### Minimum optical phonon frequency, minimum direct gap and maximum zone-centre phonon frequency without LO shift of crystals of space group I4_1/amd

This table gives calculated minimum optical phonon frequency, minimum direct gap and maximum zone-centre phonon frequency without LO shift of 8 crystals of space group I4_1/amd. The calculations were done with LDA in Quantum ESPRESSO.

| crystal | min. optical phonon at Γ (cm⁻¹) | minimum direct gap (eV) | max. phonon at Γ, no LO shift (cm⁻¹) |
|---|---|---|---|
| ZrCO4 | 112.4 | 4.6 | 1004.92 |
| HfO2 | 118.9 | 4.7 | 670.82 |
| ZrO2 | 121.0 | 4.1 | 633.87 |
| ZrSiO4 | 123.5 | 5.1 | 1020.72 |
| SnO2 | 148.9 | 2.1 | 742.61 |
| TiO2 | 153.2 | 2.4 | 640.69 |
| GeO2 | 201.1 | 3.3 | 819.10 |
| SiO2 | 345.3 | 7.2 | 938.84 |

The minimum optical phonon frequency ranges from 112.4 cm⁻¹ for ZrCO4 to 345.3 cm⁻¹ for SiO2. Compared crystal by crystal, minimum optical phonon frequency and minimum direct gap follow no recognizable pattern. The mean minimum optical phonon frequency is 119.0 cm⁻¹ among the 3 crystals that contain zirconium and 193.5 cm⁻¹ among the others. In SiO2 345.3 cm⁻¹, GeO2 201.1 cm⁻¹, SnO2 148.9 cm⁻¹, each step down the group lowers the minimum optical phonon frequency.